This table brings together 10 films with (010) faces that contain carbon and their surface energy, mean nearest-neighbour distance, work function and density of states near the Fermi level. The numbers come from PBE calculations run in VASP 6.6.1.

| crystal | crystal structure | film | surface energy (J/m²) | mean nearest-neighbour distance (Å) | work function (eV) | DOS within 0.2 eV of the Fermi level (states/eV per atom) |
|---|---|---|---|---|---|---|
| ZrHf2CN2(010) | Imm2 | 6.9 Å | 1.5 | 2.224 | 2.6 | 0.285 |
| Hf3CN2(010) | Immm | 4.6 Å | 1.7 | 2.203 | 2.6 | 0.398 |
| HfTi2CN2(010) | Immm | 8.9 Å | 1.3 | 2.118 | 3.0 | 0.322 |
| Ti5C2N3(010) | Immm | 4.3 Å | 1.5 | 2.069 | 3.1 | 0.416 |
| LaNiC2(010) | Amm2 | 9.1 Å | 1.5 | 1.834 | 3.4 | 0.478 |
| WMoC(010) | P2_12_12 | 5.2 Å | 3.2 | 2.075 | 3.8 | 0.663 |
| Mo2C(010) | Pbcn | 12.1 Å | 3.0 | 2.085 | 4.1 | 0.657 |
| Ta2VCN2(010) | Amm2 | 13.6 Å | 3.3 | 1.988 | 4.3 | 0.589 |
| Ta2NbCN2(010) | Amm2 | 4.6 Å | 3.2 | 2.011 | 4.4 | 1.014 |
| Si5SnC2(010) | Cm | 7.1 Å | 1.1 | 2.013 | 4.7 | 0.212 |

If you sort the crystals by work function, the mean nearest-neighbour distance generally falls as you go, if not at every single step. Not all crystals follow this pattern. The work function is larger for Si5SnC2(010) (4.7 eV) than for LaNiC2(010) (3.4 eV), whereas the mean nearest-neighbour distance of Si5SnC2(010) (2.013 Å) is larger than that of LaNiC2(010) (1.834 Å). Of all the crystals in the table, ZrHf2CN2(010) has the largest mean nearest-neighbour distance at 2.224 Å, while LaNiC2(010) has the smallest mean nearest-neighbour distance at 1.834 Å.